LDA calculations with VASP were performed for 6 crystals of space group Amm2, and the resulting band gaps are given in the table. The crystal structures had been relaxed beforehand with rVV10. Unlike the other quantities, the mean atomic mass is fixed by the chemical formula and requires no calculation.

| crystal | mean atomic mass (u) | band gap (eV) |
|---|---|---|
| ScB3N4 | 16.7 | 0.159 |
| AlB3N4 | 14.4 | 2.318 |
| ScZr2NbF6 | 43.4 | 0.000 |
| InB3N4 | 25.4 | 0.000 |
| AlBN2 | 16.5 | 2.586 |
| B3SbN4 | 26.3 | 0.000 |

As a general tendency, crystals whose band gap is larger have a lower mean atomic mass. An exception is provided by AlBN2 and AlB3N4: AlBN2 has the larger band gap (2.586 eV against 2.318 eV), yet its mean atomic mass is higher (16.5 u against 14.4 u). It is known that LDA tends to give band gaps below the measured values.